Point defects in crystals that contain zinc: maximum shift of a host atom, defect formation energy and outward shift of the neighbours

Listed below are 10 point defects in crystals that contain zinc with their maximum shift of a host atom, defect formation energy and outward shift of the neighbours. These are calculated values, obtained with SevenNet-l3i5+D3(BJ) in SevenNet.

```json
[
  {"crystal": "ZnIn2S4", "crystal structure": "R3m", "defect": "S vacancy (next to 3 In), cell of 27 atoms", "max. shift of a host atom (Å)": 0.448, "defect formation energy (eV)": 1.39, "mean outward shift of neighbours (Å)": -0.44},
  {"crystal": "MgZn6Te2Se5", "crystal structure": "R3m", "defect": "Se vacancy (site 3 of 5), cell of 41 atoms", "max. shift of a host atom (Å)": 0.760, "defect formation energy (eV)": 3.83, "mean outward shift of neighbours (Å)": -0.37},
  {"crystal": "MgZnTe2", "crystal structure": "Pmn2_1", "defect": "Mg vacancy, cell of 31 atoms", "max. shift of a host atom (Å)": 0.381, "defect formation energy (eV)": 2.50, "mean outward shift of neighbours (Å)": -0.35},
  {"crystal": "Zn3HgS4", "crystal structure": "P-4m2", "defect": "Zn vacancy (site 1 of 2), +1.2% biaxial strain in the (001) plane, cell of 31 atoms", "max. shift of a host atom (Å)": 0.202, "defect formation energy (eV)": 3.28, "mean outward shift of neighbours (Å)": -0.18},
  {"crystal": "Mg3ZnF8", "crystal structure": "Immm", "defect": "F vacancy (site 2 of 3), cell of 35 atoms", "max. shift of a host atom (Å)": 0.675, "defect formation energy (eV)": 6.24, "mean outward shift of neighbours (Å)": -0.16},
  {"crystal": "Zn5CdS6", "crystal structure": "P3m1", "defect": "S vacancy (site 1 of 6), cell of 35 atoms", "max. shift of a host atom (Å)": 0.791, "defect formation energy (eV)": 4.20, "mean outward shift of neighbours (Å)": -0.13},
  {"crystal": "ZnCd2TeSe2", "crystal structure": "Cm", "defect": "Se vacancy (next to 1 Cd and 3 Zn), cell of 35 atoms", "max. shift of a host atom (Å)": 1.128, "defect formation energy (eV)": 2.92, "mean outward shift of neighbours (Å)": 0.01},
  {"crystal": "Mg3ZnO4", "crystal structure": "Pm-3m", "defect": "O vacancy (next to 6 Mg), cell of 31 atoms", "max. shift of a host atom (Å)": 0.019, "defect formation energy (eV)": 7.57, "mean outward shift of neighbours (Å)": 0.02},
  {"crystal": "ScZnInO4", "crystal structure": "R3m", "defect": "Zn vacancy, cell of 27 atoms", "max. shift of a host atom (Å)": 0.230, "defect formation energy (eV)": 5.44, "mean outward shift of neighbours (Å)": 0.19},
  {"crystal": "Mg3ZnS3O", "crystal structure": "Amm2", "defect": "Mg vacancy (next to 2 O), cell of 31 atoms", "max. shift of a host atom (Å)": 0.511, "defect formation energy (eV)": 4.64, "mean outward shift of neighbours (Å)": 0.49}
]
```

The maximum shift of a host atom is largest for the Se vacancy in ZnCd2TeSe2 and smallest for the O vacancy in Mg3ZnO4, at 1.128 Å and 0.019 Å. The maximum shift of a host atom does not follow the defect formation energy in any clear way here.

For clarity, the defects carry no charge, and the energies assume that atoms are exchanged with the pure elements.